Minimum direct gap, bulk modulus and mean nearest-neighbour distance of crystals that contain titanium

For 6 crystals that contain titanium we have calculated the minimum direct gap, bulk modulus and mean nearest-neighbour distance with vdW-DF-cx, using SIESTA 5.4.2, and the results are collected in the following table. Unlike the other columns, the mean atomic mass is not calculated but follows from the formula alone.

```
crystal    structure  minimum direct gap (eV)  mean atomic mass (u)  bulk modulus (GPa)  mean nearest-neighbour distance (Å)
TiO2          rutile                    1.833                  26.6               223.9                                1.951
TiO2        fluorite                    1.846                  26.6               263.9                                2.079
TiO2        I4_1/amd                    2.431                  26.6               182.3                                1.936
TiZnCu2S4      I-42m                    0.867                  46.1                87.1                                2.293
LiTiAlPd       F-43m                    1.191                  47.1               121.4                                2.654
TiPbSO2       P4/mmm                    0.257                  63.8               131.0                                2.232
```

Of all the crystals in the table, TiO2 (I4_1/amd) has the largest minimum direct gap, 2.431 eV, and TiPbSO2 the smallest, 0.257 eV. Crystals with a higher mean atomic mass tend to have a smaller minimum direct gap, though the rule is not without exceptions. The tendency does not hold for LiTiAlPd and TiZnCu2S4. Here the crystal with the higher mean atomic mass, LiTiAlPd (47.1 u against 46.1 u), has the larger minimum direct gap: 1.191 eV against 0.867 eV.